For 11 point defects in crystals that contain arsenic, the outward shift of the neighbours, maximum gap near the Fermi level and maximum shift of a host atom given below were calculated at the r2SCAN level using GPAW 26.7.0.

| crystal | crystal structure | defect | mean outward shift of neighbours (Å) | max. gap near the Fermi level (eV) | max. shift of a host atom (Å) |
|---|---|---|---|---|---|
| AlAs | wurtzite | As-on-Al antisite, cell of 36 atoms | 0.13 | 0.92 | 0.138 |
| Al5GaAs6 | Pmm2 | Al vacancy (site 2 of 3), cell of 23 atoms | 0.26 | 1.58 | 0.741 |
| Al2AsP | R3m | Al vacancy (next to 1 As and 3 P), cell of 27 atoms | 0.06 | 1.30 | 0.184 |
| BaSrCd4As4 | P-3m1 | Ba-on-Cd antisite (site 1 of 2), cell of 30 atoms | 0.24 | 0.73 | 0.270 |
| RuAs2 | Pnnm | As vacancy, cell of 23 atoms | 0.17 | 0.23 | 0.296 |
| CdAs2 | I4_122 | Cd-on-As antisite, cell of 24 atoms | 0.26 | 0.45 | 0.341 |
| GaB5As6 | Pmm2 | B-on-As antisite (site 3 of 4), cell of 24 atoms | -0.23 | 0.48 | 0.256 |
| Al2SbAs | R3m | Sb-on-Al antisite (next to 3 As and 1 Sb), cell of 28 atoms | 0.26 | 0.82 | 0.345 |
| GaB2As3 | Imm2 | As-on-Ga antisite, cell of 30 atoms | 0.13 | 0.27 | 0.197 |
| GaAlAs2 | Cm | Al vacancy (site 2 of 3), cell of 23 atoms | -0.05 | 1.01 | 0.101 |
| In2AsP | R3m | As-on-P antisite, cell of 28 atoms | 0.06 | 0.48 | 0.060 |

In general, the maximum shift of a host atom is larger where the outward shift of the neighbours is larger, although the trend is not strict. The tendency does not hold for the As-on-Al antisite in AlAs and the B-on-As antisite in GaB5As6. Although the As-on-Al antisite in AlAs has a larger outward shift of the neighbours (0.13 Å, against -0.23 Å for the B-on-As antisite in GaB5As6), its maximum shift of a host atom of 0.138 Å is smaller than the 0.256 Å of the B-on-As antisite in GaB5As6. For the 4 crystals that contain gallium, the outward shift of the neighbours averages 0.03 Å. The remaining crystals average 0.17 Å.